Computed density and volume per atom for crystals of two elements

For 14 crystals of two elements, we calculated the density and volume per atom with PBEsol+D4 in VASP, and the results are collected in the table below. Only the mean atomic mass is derived from the formula, not from the calculations.

| crystal | structure | mean atomic mass (u) | density (g/cm³) | volume per atom (Å³) |
|---|---|---|---|---|
| BN | P6_3/mmc | 12.4 | 2.37 | 8.70 |
| SiC | P6_3mc | 20.0 | 3.25 | 10.23 |
| Mg3Sb2 | P-3m1 | 63.3 | 4.16 | 25.26 |
| ZnS | P6_3mc | 48.7 | 4.28 | 18.92 |
| MnS | rock salt | 43.5 | 4.99 | 14.49 |
| ZrB | rock salt | 51.0 | 5.96 | 14.22 |
| GaN | wurtzite | 41.9 | 6.23 | 11.16 |
| CoO | rock salt | 37.5 | 6.97 | 8.93 |
| InAs | rock salt | 94.9 | 7.12 | 22.13 |
| InSb3 | Cu3Au type | 120.0 | 7.78 | 25.63 |
| NbC | rock salt | 52.5 | 7.99 | 10.90 |
| Bi2Se3 | R-3m | 131.0 | 8.03 | 27.09 |
| Eu2O3 | P-3m1 | 70.4 | 8.45 | 13.83 |
| PtTe | R-3m | 161.3 | 12.34 | 21.72 |

Of all entries, PtTe has the highest density (12.34 g/cm³) and BN the lowest (2.37 g/cm³). With few exceptions, the density is higher where the mean atomic mass is higher. For Mg3Sb2 and CoO, the trend does not hold: the mean atomic mass is 63.3 u for Mg3Sb2 and 37.5 u for CoO, whereas the density is 4.16 g/cm³ and 6.97 g/cm³, respectively, so the density of Mg3Sb2 is lower. In the comparison between Mg3Sb2 and CoO, the heavier atoms of Mg3Sb2 are more than offset by the room they take up: 25.26 Å³ per atom against 8.93 Å³. Density being mean atomic mass divided by volume per atom, Mg3Sb2 is the less dense crystal.